### Crystals that contain nitrogen compared by densities of states near the Fermi level

We calculate the densities of states near the Fermi level of 14 crystals that contain nitrogen. We use WC and run the calculations in FLEUR. The table below shows the results. PBEsol provides the relaxed structures. The calculations here start from them. The column of mean atomic mass needs no calculation. The formula determines it.

\begin{tabular}{lrr}
\hline
crystal & DOS within 0.2 eV of the Fermi level (states/eV per atom) & mean atomic mass (u) \\
\hline
Al2PN (P-4m2) & 0.099 & 24.7 \\
Ti4C3N (R-3m) & 0.208 & 30.2 \\
V3InN4 (Pm-3m) & 0.756 & 40.5 \\
ZrTiN2 (R-3m) & 0.389 & 41.8 \\
TiMoN2 (R3m) & 0.545 & 43.0 \\
HfTi2CN2 (I4/mmm) & 0.366 & 52.4 \\
NbMoN2 (P-6m2) & 0.381 & 54.2 \\
TaNbCrN3 (P3m1) & 0.395 & 61.3 \\
Hf2Ti2C3N (R-3m) & 0.147 & 62.8 \\
HfTiN2 (P-3m1) & 0.425 & 63.6 \\
Ta2MoCN2 (P-6m2) & 0.316 & 83.0 \\
La3AlN (Pm-3m) & 0.538 & 91.5 \\
HfN (zinc blende) & 0.316 & 96.2 \\
HfWN2 (P-3m1) & 0.218 & 97.6 \\
\hline
\end{tabular}

We find no clear link between the density of states near the Fermi level and the mean atomic mass in these crystals. The density of states near the Fermi level of V3InN4 is 0.756 states/eV per atom. This is the highest value here. The lowest value belongs to Al2PN, at 0.099 states/eV per atom. A similar density of states near the Fermi level does not mean a similar mean atomic mass. TiMoN2 has 0.545 states/eV per atom and La3AlN has 0.538 states/eV per atom, but the mean atomic mass is 43.0 u for TiMoN2 and 91.5 u for La3AlN.